We have now calculated the net spin moment per atom, volume per atom and formation energy for 8 crystals that contain cobalt, using PBE in VASP, and the results are collected in the table. Unlike the other columns, the mean atomic mass comes straight from the formula rather than from the calculations.

| crystal | net moment per atom (μB) | volume per atom (Å³) | formation energy (eV/atom) | mean atomic mass (u) |
|---|---|---|---|---|
| Y3Co2Ge2Sn5 (Cmmm) | 0.000 | 21.91 | -0.487 | 93.62 |
| Co2Cu3AgSn2 (Amm2) | 0.213 | 14.71 | 0.125 | 81.72 |
| Nb9Co4Si (I4/mcm) | 0.000 | 15.59 | -0.219 | 78.57 |
| HfVCo7 (Cmme) | 0.785 | 12.10 | -0.124 | 71.33 |
| LaGa3Co10 (Fmm2) | 0.833 | 13.29 | -0.179 | 66.96 |
| YCo4Ni (P-6m2) | 0.982 | 13.72 | -0.141 | 63.89 |
| Mn4Co4Si3Ge (Pm) | 1.179 | 12.20 | -0.376 | 51.03 |
| Li2Co12As3P4 (P-6) | 0.179 | 11.92 | -0.505 | 50.94 |

Where the mean atomic mass is higher, the volume per atom is usually larger too. HfVCo7 and YCo4Ni go against this. The mean atomic mass of HfVCo7 is higher (71.33 u versus 63.89 u), but its volume per atom, 12.10 Å³, is smaller than the 13.72 Å³ of YCo4Ni. Y3Co2Ge2Sn5 comes out on top for volume per atom with 21.91 Å³, while Li2Co12As3P4 sits at the bottom with 11.92 Å³.